I ran PBEsol calculations in SIESTA 5.4.2 for 15 crystals that contain antimony, and the table gives their elastic constant C12 and Young's modulus.

```
crystal       structure  C12 (GPa)  Young's modulus (GPa)
Al3SbP2            P3m1         44                  97.27
AlGa2SbP2          P3m1         47                  97.54
GaSb           wurtzite         33                  75.33
TlSbPBr             R3m         20                  42.33
B2SbAs            P-4m2         21                 231.75
AlIn2Sb3          I-4m2         22                  60.54
In2SbAs           P-4m2         25                  58.16
Ag3SbTe4          Pm-3m         31                  41.99
GaInBiSb            R3m         29                  49.95
Na3Sb          P6_3/mmc         15                  33.90
In5Sb3As2         I-4m2         24                  57.02
Na3SbSe4          I-43m         16                  22.94
YPdSb      half-Heusler         70                 126.38
MgAuSb     half-Heusler         65                  78.01
In4SbAs3          P-43m         41                  61.86
```

Of the crystals in the table, B2SbAs has the highest Young's modulus, at 231.75 GPa, and Na3SbSe4 has the lowest Young's modulus, at 22.94 GPa. The elastic constant C12 and the Young's modulus tend to move together in this set: crystals with a higher elastic constant C12 usually have a higher Young's modulus. In4SbAs3 does not follow this: its elastic constant C12 is higher than that of B2SbAs (41 GPa against 21 GPa), yet its Young's modulus is lower (61.86 GPa against 231.75 GPa). I found a further exception in Ag3SbTe4 and AlIn2Sb3. The elastic constant C12 of Ag3SbTe4 is higher (31 GPa versus 22 GPa for AlIn2Sb3), but its Young's modulus is lower than that of AlIn2Sb3 (41.99 GPa versus 60.54 GPa).